Table of band gap and effective electron mass for crystals that contain titanium

We computed the band gap and effective electron mass of 12 crystals that contain titanium with PBE in CP2K 2026.2. The values are listed below. The geometries entering these calculations come from a prior relaxation with PBEsol. The mean atomic mass in the table is not a result of the calculations. It follows directly from the chemical formula.

```
crystal        structure  band gap (eV)  mean atomic mass (u)  electron mass (mₑ)
Ti2SnPb3O9            Cm           2.13                    65                1.30
La4Hf3TiO14         R-3m           3.35                    62                2.06
Hf3TiO8             Cmmm           1.78                    59                1.41
CsTiCuN2           P-4m2           0.84                    54                0.65
Ba4ZrTi2SnO12       Pmm2           2.73                    52                2.45
ZrTiGePbO6          Pmm2           1.76                    51                0.41
La4HfTi3O14         R-3m           3.00                    50                1.02
Ti2SiPbO8           P3m1           1.87                    38                0.76
ZrTiGe2O6           Pmm2           1.57                    38                0.44
BaSc2TiO6           Imm2           2.79                    37                3.45
ZrTiN2O               Cm           1.24                    37                1.18
Zr2TiGeO8           C2/m           1.45                    36                0.71
```

Of all entries, La4Hf3TiO14 shows the largest band gap, at 3.35 eV, while CsTiCuN2 shows the smallest band gap, at 0.84 eV. Looking down the table, one sees that the effective electron mass mostly follows the band gap: crystals with a larger band gap usually have a larger effective electron mass. The trend does not hold for ZrTiGePbO6 and ZrTiN2O. Although ZrTiGePbO6 has the larger band gap of the two (1.76 eV against 1.24 eV), its effective electron mass is smaller than that of ZrTiN2O (0.41 mₑ against 1.18 mₑ).

Calculated with PBE, band gaps usually come out smaller than in measurement.